Single layers: calculated energy above the bulk, maximum atomic spin moment and mean nearest-neighbour distance

The table below lists the energy above the bulk, maximum atomic spin moment and mean nearest-neighbour distance of 17 single layers, all calculated with PBE+D3(BJ) in the unnamed code.

```
crystal     energy above the bulk (J/m²)  max. spin moment of an atom (μB)  mean nearest-neighbour distance (Å)
VBiP2Br2                            0.41                             0.230                                2.491
NaTiWO4                             0.67                             0.358                                2.071
CuC2S2N2                            0.23                             0.422                                1.407
VSe2                                0.61                             0.522                                2.476
CoNiO4                              0.33                             0.733                                1.873
TiCl3                               0.23                             0.759                                2.415
Ti2Br3Cl3                           0.24                             0.772                                2.478
VSnSeS3                             0.41                             0.805                                2.425
NiCl2                               0.23                             1.474                                2.389
VClO                                0.26                             1.494                                2.081
FeCoO4                              0.28                             1.873                                1.871
CrI3                                0.27                             2.927                                2.715
Cr2SiGeTe6                          0.43                             2.979                                2.556
TiCrI6                              0.28                             3.068                                2.744
CrBr2                               0.25                             3.481                                2.529
MnBi2Te4                            0.44                             4.249                                2.967
LaTbTe6                             0.55                             5.849                                3.138
```

In this set, no crystal exceeds LaTbTe6 in maximum atomic spin moment (5.849 μB), and none falls below VBiP2Br2 (0.230 μB). The mean nearest-neighbour distance and the maximum atomic spin moment broadly go together: where the mean nearest-neighbour distance is larger, the maximum atomic spin moment is usually larger as well.

The tendency breaks down for VBiP2Br2 and FeCoO4: VBiP2Br2 has the larger mean nearest-neighbour distance of the two (2.491 Å against 1.871 Å), yet its maximum atomic spin moment (0.230 μB) is smaller than that of FeCoO4 (1.873 μB). Compare VBiP2Br2 and CrBr2: the mean nearest-neighbour distance is 2.491 Å and 2.529 Å, nearly identical, whereas the maximum atomic spin moment is 0.230 μB and 3.481 μB. For the 3 crystals that contain tellurium, the maximum atomic spin moment averages 4.359 μB. The other crystals in the table average 1.351 μB.